**Calculated volume per atom, formation energy, density and density of states near the Fermi level of crystals that contain silver**

The 8 crystals that contain silver in the table below are compared by their volume per atom, formation energy, density and density of states near the Fermi level, which were computed with the unnamed plane-wave code at the PBEsol level.

```
crystal     structure  volume per atom (Å³)  formation energy (eV/atom)  density (g/cm³)  DOS within 0.2 eV of the Fermi level (states/eV per atom)
In2Cu3Ag         P3m1                 16.16                      0.1987              9.0                                                       0.32
Co3Ag3Sb2        P4mm                 15.60                      0.1612              9.9                                                       0.98
Cu2AgSn          Amm2                 15.41                      0.0338              9.5                                                       0.26
LiY3Mg3Ag2       Amm2                 23.33                     −0.0827              4.4                                                       0.89
Al3Ag5           Cmmm                 16.00                     −0.0927              8.0                                                       0.22
Mg6AgSb          Amm2                 21.48                     −0.0983              3.6                                                       0.37
Ni2CuAgSn4       P2/m                 18.41                     −0.1637              8.6                                                       0.41
ScAgSn          P-62m                 20.65                     −0.5335              7.3                                                       0.22
```

Crystals with a higher density tend to have a smaller volume per atom, although this is a general tendency and not a strict rule. One exception can be seen when comparing In2Cu3Ag with Al3Ag5. Although In2Cu3Ag has the higher density (9.0 g/cm³ against 8.0 g/cm³), its volume per atom of 16.16 Å³ is larger than that of Al3Ag5, which is 16.00 Å³. Although In2Cu3Ag has the larger volume per atom, it is the denser of the two. This is because its atoms are heavier on average, at 88.02 u compared with 77.54 u for Al3Ag5, and density is the mean atomic mass divided by the volume per atom. The volume per atom ranges from 15.41 Å³ for Cu2AgSn, which has the smallest volume per atom, up to 23.33 Å³ for LiY3Mg3Ag2, which has the largest volume per atom.